The minimum direct gap and ionisation energy shown below were computed for 12 films with (001) faces that contain silicon using HSE06@PBE in GPAW. Before these calculations, the crystal structures had been relaxed with PBE.

```
crystal	crystal structure	film	minimum direct gap (eV)	ionisation energy (eV)
BaSiN2(001)	Cmce	7.7 Å	2.81	3.80
SiGe2(001)	Cmcm	9.9 Å, H-capped	1.06	4.70
Si3Ge(001)	P2/m	13.5 Å, H-capped	1.33	4.78
Si4Ge(001)	C2/m	8.3 Å, H-capped	2.28	5.44
Mg3Si3Se2O7(001)	–	7 Å, Se at the surface	2.05	5.52
Si(001)	diamond	4.1 Å, H-capped	3.39	6.17
Mg3Si3S2O7(001)	–	7 Å, S at the surface	2.90	6.76
HfSiO4(001)	P2_1/c	5.0 Å	5.05	7.40
SiGeN2O(001)	P2_1	9.7 Å	4.23	7.42
Si2SO3(001)	–	7 Å, S at the surface	4.16	7.90
ZrSiO4(001)	I4_1/a	10.6 Å	6.15	8.67
SiO2(001)	P4_32_12	8.8 Å	5.51	9.50
```

On the whole, the ionisation energy is higher where the minimum direct gap is larger, although the trend is not strict. Among the departures from this tendency is BaSiN2(001). Its minimum direct gap of 2.81 eV exceeds the 1.33 eV of Si3Ge(001), whereas its ionisation energy (3.80 eV) is lower than the 4.78 eV found for Si3Ge(001). Averaged over the 7 crystals that contain oxygen, the ionisation energy is 7.60 eV, while the remaining crystals average 4.98 eV.